### Formation energy, volume per atom and Poisson's ratio in a set of crystals that contain zinc

The table below lists the formation energy, volume per atom and Poisson's ratio of 13 crystals that contain zinc, and every value in it was calculated with SevenNet-l3i5 in SevenNet 0.13.0.

| crystal | formation energy (eV/atom) | volume per atom (Å³) | Poisson's ratio |
|---|---|---|---|
| MgZnRh4O8 (F-43m) | −1.069 | 11.570 | 0.41 |
| Ho2ZnPd (P4/mmm) | −0.654 | 21.984 | 0.39 |
| Mg2ZnCdSe4 (C2/m) | −0.803 | 21.321 | 0.38 |
| MgZn5Cd2O8 (Pm) | −1.452 | 13.418 | 0.38 |
| Mg2Zn3CdO6 (Cm) | −1.748 | 13.052 | 0.36 |
| MgZn2Se3 (P3m1) | −0.881 | 24.780 | 0.34 |
| ZnSiO3 (C2/m) | −2.056 | 9.825 | 0.34 |
| MgZnHg3Te5 (Cm) | −0.367 | 34.920 | 0.33 |
| Zn2Ge2AsP3 (C2) | −0.206 | 21.229 | 0.32 |
| Zn4Te2SeS (P4/mmm) | −0.268 | 21.351 | 0.31 |
| Mg4Zn2CdO7 (C2/m) | −2.021 | 10.463 | 0.30 |
| MgSc3ZnAlO8 (R3m) | −2.985 | 11.612 | 0.29 |
| ZnGaInTe4 (I-4) | −0.395 | 33.272 | 0.27 |

Of all the crystals listed, Zn2Ge2AsP3 has the highest formation energy (−0.206 eV/atom) and MgSc3ZnAlO8 the lowest (−2.985 eV/atom). There is a clear trend between the formation energy and the volume per atom. On the whole, the crystals with a higher formation energy also show a larger volume per atom. Not every pair follows the trend, however. Zn2Ge2AsP3 has a higher formation energy than MgZn2Se3, with −0.206 eV/atom compared with −0.881 eV/atom, but its volume per atom of 21.229 Å³ is smaller than the 24.780 Å³ of MgZn2Se3.